Minimum direct gaps across crystals that contain lutetium

Below are minimum direct gaps of 11 crystals that contain lutetium. None of the values is measured. They were computed in GPAW with PBE. All crystal structures come from an earlier relaxation with PBEsol. The mean atomic mass is not a calculated result. It follows from the formula.

| crystal | structure | minimum direct gap (eV) | mean atomic mass (u) |
|---|---|---|---|
| K2LuAuI6 | Fm-3m | 1.4 | 121.15 |
| K2LuCuI6 | Fm-3m | 1.8 | 107.81 |
| Na2LuAgI6 | Fm-3m | 2.1 | 109.02 |
| Cs2LuAgI6 | Fm-3m | 2.3 | 131.01 |
| LuTaO4 | P-4m2 | 2.7 | 69.99 |
| LuNbO4 | P2_1 | 2.8 | 55.31 |
| Lu2ScAlO6 | I4/m | 3.7 | 51.79 |
| Lu2O3 | P-3m1 | 3.9 | 79.59 |
| LuTaO4 | C2/c | 4.1 | 69.99 |
| CsLuC2O6 | C2/c | 4.7 | 42.79 |
| LuScAl2O6 | R3 | 4.9 | 36.99 |

The largest minimum direct gap belongs to LuScAl2O6, at 4.9 eV. The smallest belongs to K2LuAuI6, at 1.4 eV. The mean atomic mass and the minimum direct gap tend to move in opposite directions. Crystals with a higher mean atomic mass mostly have a smaller minimum direct gap. Cs2LuAgI6 goes against this trend. Its mean atomic mass is higher than that of K2LuCuI6, 131.01 u against 107.81 u. Yet its minimum direct gap is larger, 2.3 eV against 1.8 eV. Of the crystals listed, 7 contain oxygen. On average, their minimum direct gap is 3.8 eV. For the others it is 1.9 eV.